The table below covers 7 crystals that contain carbon. For each one it gives the Poisson's ratio, minimum optical phonon frequency and transverse speed of sound as I computed them with PBE in GPAW 26.7.0.

\begin{tabular}{lrrr}
\hline
crystal & Poisson's ratio & min. optical phonon at Γ (cm⁻¹) & transverse speed of sound (km/s) \\
\hline
BaZn2TeC (P3m1) & 0.34 & 61 & 1.74 \\
Ca4CSI2 (C2/m) & 0.23 & 60 & 2.61 \\
TiSiC2 (R3m) & 0.33 & 169 & 4.43 \\
Al2CS (P3m1) & 0.23 & 148 & 4.74 \\
Si3C (P-4m2) & 0.23 & 188 & 5.47 \\
Si3SnC4 (P-43m) & 0.19 & 217 & 5.75 \\
SiC (P3m1) & 0.17 & 182 & 7.64 \\
\hline
\end{tabular}

Of all the entries, Si3SnC4 comes out with the highest minimum optical phonon frequency (217 cm⁻¹), while the lowest minimum optical phonon frequency belongs to Ca4CSI2 (60 cm⁻¹). In general, the transverse speed of sound and the minimum optical phonon frequency go up together here. Where the transverse speed of sound is higher, the minimum optical phonon frequency tends to be higher too.

I'd point to Ca4CSI2 and BaZn2TeC as one exception. The transverse speed of sound is 2.61 km/s for Ca4CSI2 and 1.74 km/s for BaZn2TeC, while the minimum optical phonon frequency is 60 cm⁻¹ for Ca4CSI2 and 61 cm⁻¹ for BaZn2TeC, so the minimum optical phonon frequency of Ca4CSI2 is lower despite its higher transverse speed of sound. The mean minimum optical phonon frequency is 189 cm⁻¹ among the 4 crystals that contain silicon, against 90 cm⁻¹ among those that don't.